Minimum direct gaps, calculated with vdW-DF2 in SIESTA, for 6 crystals of two elements. Values are below. Before these runs, all structures were relaxed with PBE+D3(BJ). Mean atomic mass is not a calculated result. It follows from the formula.

<table>
<tr><th>crystal</th><th>structure</th><th>mean atomic mass (u)</th><th>minimum direct gap (eV)</th></tr>
<tr><td>GaTe</td><td>P-6m2</td><td>98.7</td><td>0.304</td></tr>
<tr><td>InSe</td><td>P-6m2</td><td>96.9</td><td>0.203</td></tr>
<tr><td>GaSe</td><td>P6_3mc</td><td>74.3</td><td>0.682</td></tr>
<tr><td>HfS3</td><td>P2_1/m</td><td>68.7</td><td>1.261</td></tr>
<tr><td>SiP2</td><td>Pbam</td><td>30.0</td><td>0.911</td></tr>
<tr><td>CrO3</td><td>Ama2</td><td>25.0</td><td>1.992</td></tr>
</table>

Trend: higher mean atomic mass, smaller minimum direct gap. It holds for most rows, not all. Compare GaTe and InSe. GaTe has the higher mean atomic mass, 98.7 u against 96.9 u. But its minimum direct gap is larger, 0.304 eV against 0.203 eV. Largest value of minimum direct gap is for CrO3 (1.992 eV). Smallest is for InSe (0.203 eV).